The table below gives the maximum zone-centre phonon frequency without LO shift, band gap and minimum optical phonon frequency of 6 crystals of three elements. All values were obtained from HSE06 calculations carried out in VASP 6.6.1.

| crystal | structure | max. phonon at Γ, no LO shift (cm⁻¹) | band gap (eV) | min. optical phonon at Γ (cm⁻¹) |
|---|---|---|---|---|
| KNbO3 | P4mm | 659 | 2.95 | -121.06 |
| SrSiO3 | cubic perovskite | 642 | 4.76 | 253.46 |
| NbRuP | half-Heusler | 297 | 0.95 | 254.15 |
| TiPdSn | half-Heusler | 223 | 0.76 | 196.29 |
| ZrIrSb | half-Heusler | 208 | 2.14 | 176.11 |
| MgInSb | half-Heusler | 143 | 0.00 | 92.94 |

Broadly speaking, the band gap follows the maximum zone-centre phonon frequency without LO shift: where one is higher, the other is usually larger. The comparison of KNbO3 with SrSiO3 runs counter to this trend. Although KNbO3 has the higher maximum zone-centre phonon frequency without LO shift of the two (659 cm⁻¹ against 642 cm⁻¹), its band gap is smaller (2.95 eV against 4.76 eV). At 4.76 eV, the band gap of SrSiO3 is the largest in the set. The smallest value, 0.00 eV, belongs to MgInSb. A negative frequency in this table should be read as an imaginary one, and any such mode indicates that the structure is unstable in the form considered.